## Maximum zone-centre phonon frequency without LO shift, volume per atom and minimum optical phonon frequency for a set of crystals of two elements

This table gives the maximum zone-centre phonon frequency without LO shift, volume per atom and minimum optical phonon frequency of 18 crystals of two elements, as obtained from r2SCAN calculations carried out in VASP.

| crystal | max. phonon at Γ, no LO shift (cm⁻¹) | volume per atom (Å³) | min. optical phonon at Γ (cm⁻¹) |
|---|---|---|---|
| BaGe2 (CdI2 type) | 212.2 | 27.9 | 100.9 |
| MgIn2 (I4/mmm) | 187.0 | 23.8 | 47.8 |
| PdBi (NiAs type) | 175.3 | 22.7 | 88.0 |
| MgS (wurtzite) | 342.1 | 22.6 | 93.1 |
| Si9Ge (I-4) | 511.5 | 20.3 | 158.9 |
| TaW (Cmmm) | 194.3 | 16.8 | 143.0 |
| PdP2 (C2/c) | 462.0 | 16.8 | 122.4 |
| WAs (I4_1md) | 281.6 | 16.3 | 98.1 |
| MoAs (I4_1md) | 286.2 | 16.2 | 121.8 |
| TaGe2 (I4/mmm) | 226.3 | 16.2 | 163.1 |
| TiAl3 (I4/mmm) | 362.2 | 15.6 | 205.7 |
| SiO2 (P4_12_12) | 1202.8 | 14.4 | 50.9 |
| Fe3Sn (Cu3Au type) | 266.3 | 14.0 | 150.1 |
| Al3Ni5 (Cmmm) | 409.9 | 11.3 | 126.0 |
| NiCu (P4/mmm) | 286.1 | 10.9 | 200.4 |
| ScH2 (fluorite) | 1225.7 | 9.1 | 997.1 |
| BeO (wurtzite) | 890.0 | 6.9 | 339.0 |
| SiC7 (P-43m) | 1250.1 | 6.8 | 543.5 |

The volume per atom is largest for BaGe2 (27.9 Å³) and smallest for SiC7 (6.8 Å³). Looking down the table, one sees that the volume per atom mostly runs opposite to the minimum optical phonon frequency: crystals with a higher minimum optical phonon frequency usually have a smaller volume per atom. The trend does not hold for Si9Ge and SiO2. Although Si9Ge has the higher minimum optical phonon frequency of the two (158.9 cm⁻¹ against 50.9 cm⁻¹), its volume per atom is larger than that of SiO2 (20.3 Å³ against 14.4 Å³). Here, too, the tendency does not hold for TaGe2 compared with Al3Ni5. With 163.1 cm⁻¹, TaGe2 has the higher minimum optical phonon frequency of the two (against 126.0 cm⁻¹ for Al3Ni5), but its volume per atom, 16.2 Å³, is larger than that of Al3Ni5, 11.3 Å³.